## Band gaps of crystals of space group P2_1/c that contain oxygen

For 12 crystals of space group P2_1/c that contain oxygen, band gaps were calculated with r2SCAN using VASP. The results are listed below. The mean atomic mass needs no calculation. It is fixed by the formula.

```
crystal	mean atomic mass (u)	band gap (eV)
LiBO2	12.44	6.354
Na2Be2O3	16.00	5.196
K2CO3	23.03	4.613
ZrSiO4	30.55	3.091
MnSe2O6	34.32	2.060
ZrGeO4	37.98	3.167
YNbO4	40.97	2.576
ZrSnO4	45.66	3.304
I2O5	47.69	3.201
YTaO4	55.64	3.222
BiSbO4	65.79	2.007
Pb2O3	92.48	1.388
```

Values of band gap range from 1.388 eV for Pb2O3 to 6.354 eV for LiBO2. Band gap and mean atomic mass tend to move in opposite directions: where band gap is larger, mean atomic mass is usually lower. The tendency does not hold for YTaO4 and MnSe2O6. With band gap values of 3.222 eV and 2.060 eV, the mean atomic mass of YTaO4 is higher: 55.64 u against 34.32 u. The same deviation appears for ZrSnO4 and ZrSiO4. With 3.304 eV against 3.091 eV, the band gap of ZrSnO4 is larger. Its mean atomic mass, 45.66 u, is nevertheless higher than that of ZrSiO4, 30.55 u. Going down the group gives a rising band gap at every step: ZrSiO4 3.091 eV, ZrGeO4 3.167 eV, ZrSnO4 3.304 eV.